Table: shear modulus, mean nearest-neighbour distance, bulk modulus and minimum direct gap of crystals that contain germanium

I've put the shear modulus, mean nearest-neighbour distance, bulk modulus and minimum direct gap of 12 crystals that contain germanium into the table below. The figures come from PBE calculations run in the unnamed plane-wave code.

```
crystal	structure	shear modulus (GPa)	mean nearest-neighbour distance (Å)	bulk modulus (GPa)	minimum direct gap (eV)
SiGe2Pb3C6	P31m	88.08	2.0169	122.1	0.34
SiGe	wurtzite	55.75	2.4194	73.9	0.38
Si3Ge2	Imm2	56.97	2.4045	77.0	0.42
Ge2Sn3O10	Cmmm	94.65	1.9632	183.2	0.68
ZnGeP2	I-42d	48.91	2.3651	74.3	1.17
SiGeSn2O8	Cmm2	110.04	1.8901	194.0	1.19
ZrGeO4	Cmmm	102.58	1.9635	198.8	1.32
GeSn3O8	P-4m2	50.73	2.0091	143.4	1.33
Hf3Ge3N8	P-6	38.45	1.9206	138.6	1.50
K4GeCS6	P-62m	6.92	2.3706	17.9	1.93
ZrGeO4	P2/c	45.43	1.9329	163.8	3.44
Zr2GeO6	C2	11.06	1.8495	7.4	4.63
```

On the whole, crystals with a larger minimum direct gap have a lower shear modulus, though not without exceptions. SiGeSn2O8 has a larger minimum direct gap than SiGe (1.19 eV against 0.38 eV), but its shear modulus, 110.04 GPa, is higher than that of SiGe, 55.75 GPa. ZrGeO4 (Cmmm) is another exception: its minimum direct gap is larger than that of Si3Ge2 (1.32 eV against 0.42 eV), yet its shear modulus is higher (102.58 GPa against 56.97 GPa). Compare ZnGeP2 and SiGeSn2O8: nearly equal in minimum direct gap (1.17 eV, 1.19 eV), yet clearly apart in shear modulus (48.91 GPa, 110.04 GPa). Averaged over the 3 crystals that contain zirconium, the minimum direct gap is 3.13 eV. For the others it is 0.99 eV.